For 13 crystals that contain iron, the volume per atom and degree of spin polarisation near the Fermi level given below were calculated with PBE in GPAW. Some of the crystals considered exist only on paper, and calculations of this kind cannot show whether all of them can be made.

```
crystal                    volume per atom (Å³)  degree of spin polarisation (%)
MgFeCo2 (P4/mmm)                         12.704                               40
Ga2FeCo (Pmc2_1)                         13.005                               50
Fe6SiGe (P4/mmm)                         11.810                               61
LaFeO3 (cubic perovskite)                11.717                               55
FeNiB (Fmmm)                              8.958                               16
MnAl2Fe (P4/mmm)                         12.457                               75
Fe5Co3Pt2 (P4/mmm)                       12.598                               57
MnFe2Ni (P2/m)                           10.940                               26
VFeCoGe (F-43m)                          11.950                               83
K2FeCuH6 (P4/mmm)                        11.393                               79
CrFeTe2 (Imm2)                           21.113                               29
FeNi (C2/m)                              11.421                               62
GaFe3Mo3Ge (Pm)                          13.946                                0
```

- The smallest volume per atom, 8.958 Å³, belongs to FeNiB, and the largest, 21.113 Å³, to CrFeTe2.
- Between the volume per atom and the degree of spin polarisation near the Fermi level of these crystals there is no clear connection.
- Splitting the table into the 3 crystals that contain nickel and the rest gives a mean volume per atom of 10.440 Å³ for the first group and 13.269 Å³ for the second.
- The volume per atom is 12.704 Å³ for MgFeCo2 and 12.457 Å³ for MnAl2Fe, nearly equal, whereas the degree of spin polarisation near the Fermi level is clearly different at 40 % and 75 % respectively.